**Computed degree of spin polarisation near the Fermi level and formation energy for crystals of space group P4mm that contain palladium**

The degree of spin polarisation near the Fermi level and formation energy in this table came from PBE calculations run in VASP 6.6.1, one for each of the 9 crystals of space group P4mm that contain palladium.

```json
[
  {"crystal": "Fe3CoNiPd", "degree of spin polarisation (%)": 73.5, "formation energy (eV/atom)": 0.03},
  {"crystal": "FeCo2Pd", "degree of spin polarisation (%)": 62.3, "formation energy (eV/atom)": 0.02},
  {"crystal": "FeCo3Ni3Pd", "degree of spin polarisation (%)": 70.5, "formation energy (eV/atom)": 0.01},
  {"crystal": "MnFe3Ni2Pd2", "degree of spin polarisation (%)": 59.0, "formation energy (eV/atom)": -0.03},
  {"crystal": "Ni3PdPt4", "degree of spin polarisation (%)": 42.1, "formation energy (eV/atom)": -0.04},
  {"crystal": "MnFeNi3Pd3", "degree of spin polarisation (%)": 49.1, "formation energy (eV/atom)": -0.10},
  {"crystal": "TiFe2Pd", "degree of spin polarisation (%)": 59.4, "formation energy (eV/atom)": -0.23},
  {"crystal": "TiCoCuPd", "degree of spin polarisation (%)": 21.8, "formation energy (eV/atom)": -0.32},
  {"crystal": "TiPdPt2", "degree of spin polarisation (%)": 0.8, "formation energy (eV/atom)": -0.48}
]
```

Of all the crystals, Fe3CoNiPd had the highest formation energy, 0.03 eV/atom, and TiPdPt2 had the lowest formation energy, -0.48 eV/atom. When we lined up degree of spin polarisation near the Fermi level against formation energy, the crystals with a higher degree of spin polarisation near the Fermi level mostly had a higher formation energy too, though not in every case. An exception we marked was TiFe2Pd. Its degree of spin polarisation near the Fermi level of 59.4 % was higher than the 42.1 % of Ni3PdPt4, but its formation energy of -0.23 eV/atom came out lower than the -0.04 eV/atom of Ni3PdPt4. When we split the table, the 3 crystals that contain titanium averaged a formation energy of -0.34 eV/atom and the rest one of -0.02 eV/atom. The calculations said nothing about whether all of these crystals can be made. A few of them exist only on paper.